# Calculated density, mean nearest-neighbour distance and formation energy of crystals that contain tin

The table lists the density, mean nearest-neighbour distance and formation energy of 7 crystals that contain tin, which we calculate with PBEsol in VASP. The mean atomic mass does not come from the calculations: it follows from the formula.

```
crystal              density (g/cm³)  mean atomic mass (u)  mean nearest-neighbour distance (Å)  formation energy (eV/atom)
Cu2AgAuSn2 (P4/mmm)           10.447                 111.6                                2.677                     -0.0555
NiCu5Sn2 (Pmm2)                9.398                  76.7                                2.587                     -0.0574
HfSn3Se8 (Pmmm)                6.398                  97.2                                2.770                     -0.3790
CdCu2SnO4 (C2/m)               6.293                  52.8                                1.912                     -1.0759
GeSnC3 (R3m)                   6.059                  45.5                                1.813                      0.9912
Mg4Si2GeSnN8 (P1)              4.052                  28.5                                1.869                     -0.9318
TiSn3O8 (P3m1)                 2.661                  44.3                                1.864                     -1.7108
```

In most cases, a higher mean atomic mass goes with a larger mean nearest-neighbour distance. GeSnC3 and Mg4Si2GeSnN8 go against this tendency: GeSnC3 has the higher mean atomic mass (45.5 u against 28.5 u), yet its mean nearest-neighbour distance is smaller, 1.813 Å against 1.869 Å.